The values of maximum atomic spin moment and maximum gap near the Fermi level in this table are calculated, not measured. They come from r2SCAN runs in GPAW for 9 point defects in crystals that contain zinc.

| crystal | crystal structure | defect | max. spin moment of an atom (μB) | max. gap near the Fermi level (eV) |
|---|---|---|---|---|
| ZnSiCl6 | R-3 | Zn vacancy, cell of 31 atoms | 0.076 | 3.107 |
| Zn2SiO4 | I-42d | Zn vacancy, cell of 27 atoms | 0.164 | 3.515 |
| MgZn4O5 | Cm | Zn vacancy (site 3 of 4), cell of 29 atoms | 0.197 | 1.772 |
| MgZnO2 | Cm | Mg vacancy (site 1 of 3), cell of 35 atoms | 0.225 | 2.379 |
| Na2Zn2O3 | P2_1/c | Zn vacancy, cell of 27 atoms | 0.236 | 1.767 |
| Mg2Zn3O5 | R3m | Ag-doped, cell of 30 atoms | 0.271 | 1.362 |
| Zn2Ni3O8 | P6_3mc | Zn vacancy (4-fold site), cell of 25 atoms | 0.308 | 0.216 |
| Mg5ZnO6 | C2/m | 10% Cu | 0.645 | 1.986 |
| ZnTe | zinc blende | Rh-doped, cell of 32 atoms | 1.568 | 0.658 |

Of all entries, the Zn vacancy in Zn2SiO4 shows the largest maximum gap near the Fermi level (3.515 eV). The smallest maximum gap near the Fermi level belongs to the Zn vacancy in Zn2Ni3O8 (0.216 eV). In this table, the maximum gap near the Fermi level tends to be smaller where the maximum atomic spin moment is larger. Mg5ZnO6 with 10% Cu and the Zn vacancy in Na2Zn2O3 do not fit the tendency. The maximum atomic spin moment is 0.645 μB for Mg5ZnO6 with 10% Cu and 0.236 μB for the Zn vacancy in Na2Zn2O3. The maximum gap near the Fermi level is 1.986 eV for Mg5ZnO6 with 10% Cu and 1.767 eV for the Zn vacancy in Na2Zn2O3, so the maximum gap near the Fermi level of Mg5ZnO6 with 10% Cu is larger.